Below are the formation energy, density of states near the Fermi level and mean nearest-neighbour distance for 8 crystals that contain germanium, calculated with r2SCAN+rVV10 as implemented in the unnamed code.

```
crystal   structure  formation energy (eV/atom)  DOS within 0.2 eV of the Fermi level (states/eV per atom)  mean nearest-neighbour distance (Å)
GeSn4C3         R3m                      0.7147                                                      0.140                                2.237
GeSO         P4/nmm                     −0.4199                                                      0.449                                2.239
NiRuGe       P4/nmm                     −0.1444                                                      0.528                                2.399
TiNi4Ge3      Im-3m                     −0.2261                                                      0.704                                2.524
ZrCuGe2      P4/nmm                     −0.5401                                                      0.391                                2.594
SrRhGe3        I4mm                     −0.6216                                                      0.336                                2.603
Ga2GeTe4       R-3m                     −0.1741                                                      0.298                                2.780
Th2SiGe      Pmc2_1                     −0.7695                                                      0.472                                2.920
```

- The formation energy and the mean nearest-neighbour distance broadly run against each other here: where the first is higher, the second is usually smaller.
- This does not hold for Ga2GeTe4 and GeSO: the formation energy of Ga2GeTe4 is higher (−0.1741 eV/atom compared with −0.4199 eV/atom), but its mean nearest-neighbour distance is larger, 2.780 Å against 2.239 Å.
- Looking at the mean nearest-neighbour distance, the extremes are Th2SiGe at 2.920 Å and GeSn4C3 at 2.237 Å.